Band gap, maximum zone-centre phonon frequency without LO shift and volume per atom were calculated for 6 crystals of space group P6_3/m with r2SCAN in the unnamed code and are collected below. The mean atomic mass column comes from the formula, not from the calculations.

\begin{tabular}{lrrrr}
\hline
crystal & band gap (eV) & max. phonon at Γ, no LO shift (cm⁻¹) & volume per atom (Å³) & mean atomic mass (u) \\
\hline
Ge3Sb4 & 0.000 & 222 & 33.9 & 100.7 \\
Ge3As4 & 0.000 & 279 & 27.0 & 73.9 \\
Si3Sb4 & 0.000 & 345 & 32.4 & 81.6 \\
Ge3P4 & 0.000 & 412 & 23.6 & 48.8 \\
Si3P4 & 0.196 & 558 & 21.5 & 29.7 \\
Ge3N4 & 2.666 & 916 & 12.3 & 39.1 \\
\hline
\end{tabular}

Where the maximum zone-centre phonon frequency without LO shift is higher, the volume per atom is mostly smaller. Si3Sb4 and Ge3As4 go against the trend. Maximum zone-centre phonon frequency without LO shift: 345 cm⁻¹ and 279 cm⁻¹. Volume per atom: 32.4 Å³ and 27.0 Å³, so the volume per atom of Si3Sb4 is larger.